This table contains 9 crystals of space group R-3m that contain sulfur. Their lattice parameter c, band gap and volume per atom were computed with PW91 in GPAW.

| crystal | c (Å) | band gap (eV) | volume per atom (Å³) |
|---|---|---|---|
| Sn2TeS | 21.07 | 0.000 | 28.49 |
| TlBiS2 | 22.22 | 0.409 | 27.63 |
| AgBiS2 | 19.06 | 0.446 | 22.52 |
| NaCrS2 | 19.44 | 1.125 | 18.06 |
| KBiS2 | 22.31 | 1.404 | 27.76 |
| NaBiS2 | 20.44 | 1.410 | 24.41 |
| BaMgS2 | 20.30 | 1.989 | 24.91 |
| SrMgS2 | 19.55 | 2.684 | 22.50 |
| CaMgS2 | 18.93 | 2.783 | 20.46 |

The largest lattice parameter c in the table is found for KBiS2 (22.31 Å), the smallest for CaMgS2 (18.93 Å). A larger lattice parameter c is in general accompanied by a larger volume per atom.

The tendency is not followed by TlBiS2 and Sn2TeS. Although the lattice parameter c of TlBiS2 is larger (22.22 Å against 21.07 Å), its volume per atom is smaller than that of Sn2TeS (27.63 Å³ against 28.49 Å³). The 3 crystals that contain magnesium have a mean lattice parameter c of 19.59 Å, against 20.76 Å for the remaining ones. Although the lattice parameter c is almost equal for NaCrS2 (19.44 Å) and SrMgS2 (19.55 Å), the volume per atom differs markedly, being 18.06 Å³ and 22.50 Å³ respectively.